The band gap, mean nearest-neighbour distance and density given here for 12 crystals that contain chlorine were obtained by calculation, using r2SCAN as implemented in VASP 6.6.1. The mean atomic mass needs no calculation. It is given by the formula of each crystal.

| crystal | band gap (eV) | mean atomic mass (u) | mean nearest-neighbour distance (Å) | density (g/cm³) |
|---|---|---|---|---|
| Cs8BrN2Cl (F-43m) | 0.000 | 101 | 2.933 | 2.50 |
| PbCl2 (fluorite) | 3.839 | 93 | 3.032 | 5.38 |
| In2BrCl (Amm2) | 1.280 | 86 | 2.895 | 4.61 |
| Cs2Ag4BrCl5 (Amm2) | 2.718 | 80 | 2.751 | 4.21 |
| Rb2PtCl4 (P4/mmm) | 2.231 | 73 | 2.617 | 3.72 |
| K2PbPCl (Cmmm) | 0.000 | 70 | 2.890 | 3.50 |
| Cs2NaInCl6 (Fm-3m) | 3.752 | 62 | 2.791 | 3.48 |
| K3NaFeCl6 (R-3m) | 0.858 | 37 | 2.681 | 2.15 |
| K2MgCl4 (I4/mmm) | 5.713 | 35 | 2.651 | 2.15 |
| LaB2ClO4 (P-1) | 5.088 | 32 | 1.670 | 3.99 |
| Mg3Cu2Cl2O4 (I4/mmm) | 0.000 | 30 | 2.135 | 3.79 |
| Cu2H3ClO3 (R-3m) | 0.000 | 24 | 1.330 | 3.75 |

As a general tendency, the mean atomic mass is higher where the mean nearest-neighbour distance is larger. Not every pair follows the trend. K2PbPCl, whose mean nearest-neighbour distance is larger than that of Cs2Ag4BrCl5 (2.890 Å versus 2.751 Å), has a mean atomic mass of 70 u, which is lower than the 80 u found for Cs2Ag4BrCl5.

The same kind of exception appears for Cs2NaInCl6 and Rb2PtCl4. Although Cs2NaInCl6 has the larger mean nearest-neighbour distance, with 2.791 Å against 2.617 Å, the mean atomic mass of Cs2NaInCl6 is lower, at 62 u compared with 73 u for Rb2PtCl4. Of all crystals in the table, PbCl2 has the largest mean nearest-neighbour distance (3.032 Å) and Cu2H3ClO3 the smallest (1.330 Å). The mean nearest-neighbour distance hardly separates Rb2PtCl4 (2.617 Å) from K2MgCl4 (2.651 Å), whereas the mean atomic mass does: 73 u for Rb2PtCl4 and 35 u for K2MgCl4.